We calculated the maximum atomic spin moment, gap between filled and empty levels and change in volume per atom of 7 point defects in crystals that contain chlorine with PBE, using the unnamed code, and collect the values below.

| crystal | crystal structure | defect | max. spin moment of an atom (μB) | gap between filled and empty levels (eV) | change in volume (%) |
|---|---|---|---|---|---|
| Hg3S2Cl2 | I2_13 | 12.5% Se | 0.469 | 0.608 | 0.80 |
| Na4Li2MnCl8 | I4/mmm | Br-doped, cell of 30 atoms | 4.373 | 2.470 | 1.52 |
| BaSrCa2N2Cl2 | R3m | S-doped, cell of 32 atoms | 0.285 | 0.000 | −0.29 |
| Cs2SnCl6 | Fm-3m | Al-doped, cell of 36 atoms | 0.113 | 0.000 | −1.21 |
| PbSbClO2 | Cmcm | Cu-doped, cell of 30 atoms | 0.576 | 0.872 | −0.94 |
| CsCaCl3 | Cmmm | 16.7% Y, −1.5% biaxial strain in the (110) plane | 0.328 | 0.000 | 0.11 |
| Pb2BrClF2 | P4mm | S-doped, cell of 24 atoms | 0.689 | 0.529 | 0.21 |

No crystal in the table exceeds the maximum atomic spin moment of Br-doped Na4Li2MnCl8, and none falls below that of Al-doped Cs2SnCl6. The gap between filled and empty levels and the maximum atomic spin moment tend to move together. Where the gap between filled and empty levels is larger, the maximum atomic spin moment is mostly larger too. Hg3S2Cl2 with 12.5% Se and S-doped Pb2BrClF2 go against this tendency. Hg3S2Cl2 with 12.5% Se has the larger gap between filled and empty levels (0.608 eV against 0.529 eV), yet its maximum atomic spin moment, 0.469 μB, is smaller than that of S-doped Pb2BrClF2, 0.689 μB.